# Computed minimum direct gaps of crystals of two elements

Below you will find minimum direct gaps of 16 crystals of two elements. The numbers come from LAK calculations run in VASP. The geometries were taken as relaxed with PBE, a different method from the one used for these results. The mean atomic mass column is worked out from the formula and is not an output of the calculations.

| crystal | structure | minimum direct gap (eV) | mean atomic mass (u) |
|---|---|---|---|
| MgO2 | Pa-3 | 4.9 | 18.77 |
| SiO2 | P4_12_12 | 5.8 | 20.03 |
| Si3N4 | P6_3/m | 5.6 | 20.04 |
| Al2O3 | R-3c | 7.1 | 20.39 |
| TiO2 | C2/m | 3.5 | 26.62 |
| AlP | wurtzite | 3.2 | 28.98 |
| ZnO | P6_3mc | 1.3 | 40.69 |
| SnO2 | I4_1/amd | 2.4 | 50.24 |
| LuF3 | P-3m1 | 8.1 | 57.99 |
| Sn3N4 | P31c | 0.8 | 58.88 |
| SiGe3 | R-3m | 1.0 | 61.49 |
| Ta2O5 | Pmmn | 3.6 | 63.13 |
| Sn3As4 | I-43d | 0.5 | 93.69 |
| RuSb2 | Pnnm | 0.7 | 114.86 |
| TlCl | rock salt | 2.9 | 119.91 |
| In2Te3 | Imm2 | 0.7 | 122.49 |

In most cases a larger minimum direct gap goes along with a lower mean atomic mass. Compare Ta2O5 with ZnO: Ta2O5 has the larger minimum direct gap, 3.6 eV against 1.3 eV, and still its mean atomic mass is higher, 63.13 u against 40.69 u. Another exception is LuF3 compared with MgO2. LuF3 has the larger minimum direct gap (8.1 eV against 4.9 eV), yet its mean atomic mass of 57.99 u is higher than the 18.77 u of MgO2. The 3 crystals that contain tin have a mean minimum direct gap of 1.2 eV, against 3.7 eV for the rest. The largest minimum direct gap in the table belongs to LuF3, at 8.1 eV, and the smallest to Sn3As4, at 0.5 eV.